Table of net spin moment per atom, density of states near the Fermi level and degree of spin polarisation near the Fermi level for crystals of space group Cmmm that contain cobalt

Using Quantum ESPRESSO 7.5 and PBEsol, we obtained the net spin moment per atom, density of states near the Fermi level and degree of spin polarisation near the Fermi level of 8 crystals of space group Cmmm that contain cobalt, listed in the table that follows. All structures were taken from an earlier relaxation with PBE.

```
crystal  net moment per atom (μB)  DOS within 0.2 eV of the Fermi level (states/eV per atom)  degree of spin polarisation (%)
CoNi2Pd                       0.9                                                        1.4                             77.4
CoNi2Cu                       0.7                                                        1.3                             74.0
Co2PdPt                       1.2                                                        1.2                             71.2
FeCoPd2                       1.4                                                        0.9                             68.9
FeCo2Ni                       1.7                                                        0.9                             67.6
FeCoPt2                       1.4                                                        0.9                             59.1
Co2PtRh                       1.2                                                        1.3                             48.8
Fe5Co3                        2.3                                                        0.6                             47.5
```

At the top end of the net spin moment per atom values sits Fe5Co3 with 2.3 μB. At the bottom end is CoNi2Cu with 0.7 μB. On the whole, the density of states near the Fermi level falls as the net spin moment per atom rises.

Compare CoNi2Pd and CoNi2Cu. CoNi2Pd has the larger net spin moment per atom, 0.9 μB against 0.7 μB, yet the density of states near the Fermi level of CoNi2Pd, at 1.4 states/eV per atom, is higher than the 1.3 states/eV per atom of CoNi2Cu. Of the crystals listed, 4 contain iron. Their net spin moment per atom averages 1.7 μB, against 1.0 μB for the remaining ones.